# Table of formation energy, density and mean nearest-neighbour distance for crystals that contain tungsten

This exercise uses 17 crystals that contain tungsten. Their formation energy, density and mean nearest-neighbour distance come from calculations with PET-OMat-S in UPET 0.3.1.

| crystal | structure | formation energy (eV/atom) | density (g/cm³) | mean nearest-neighbour distance (Å) |
|---|---|---|---|---|
| AgPtW2 | Pmm2 | 0.24 | 17.41 | 2.75 |
| TaW2Ge6 | C222 | 0.03 | 11.51 | 2.65 |
| W6Mo | Fmmm | 0.00 | 17.65 | 2.75 |
| W3Mo | R-3m | −0.01 | 16.72 | 2.75 |
| W2Mo | CdI2 type | −0.01 | 16.00 | 2.75 |
| W3Mo5 | Im-3m | −0.01 | 13.44 | 2.75 |
| NbWSi2 | Immm | −0.04 | 9.04 | 2.54 |
| Ta2W | I4/mmm | −0.07 | 17.28 | 2.80 |
| Hf2Fe8WMo | P3m1 | −0.12 | 11.54 | 2.51 |
| VWSi2Ge2 | Cmmm | −0.18 | 8.49 | 2.62 |
| WMoN | P2/m | −0.23 | 13.39 | 2.16 |
| HfTa2W2MoC6 | Pm | −0.30 | 13.49 | 2.19 |
| TiRuWC | P6_3mc | −0.35 | 11.12 | 2.27 |
| HfTaWC3 | I4mm | −0.47 | 14.13 | 2.21 |
| TaW2MoN4 | Amm2 | −0.53 | 13.88 | 2.20 |
| VWN2 | P-6m2 | −0.79 | 11.42 | 2.13 |
| Ta2Nb2WMoN6 | P-6 | −0.80 | 11.07 | 2.07 |

Of all the crystals, AgPtW2 has the highest formation energy. It is 0.24 eV/atom. At the other end stands Ta2Nb2WMoN6, with −0.80 eV/atom. Sort the crystals by formation energy. The mean nearest-neighbour distance then mostly grows as well. So a higher formation energy tends to mean a larger mean nearest-neighbour distance. Compare TaW2Ge6 and Ta2W. The formation energy is higher for TaW2Ge6, 0.03 eV/atom against −0.07 eV/atom. Still, the mean nearest-neighbour distance of TaW2Ge6 is smaller, 2.65 Å against 2.80 Å. The tendency fails for WMoN and HfTaWC3 too. For WMoN, the formation energy is −0.23 eV/atom. For HfTaWC3, it is −0.47 eV/atom. So WMoN has the higher formation energy. But the mean nearest-neighbour distance of WMoN is 2.16 Å, and that of HfTaWC3 is 2.21 Å. The mean nearest-neighbour distance of WMoN is therefore smaller. 4 crystals in the table contain nitrogen. Their mean formation energy is −0.59 eV/atom. The other crystals have a mean formation energy of −0.10 eV/atom.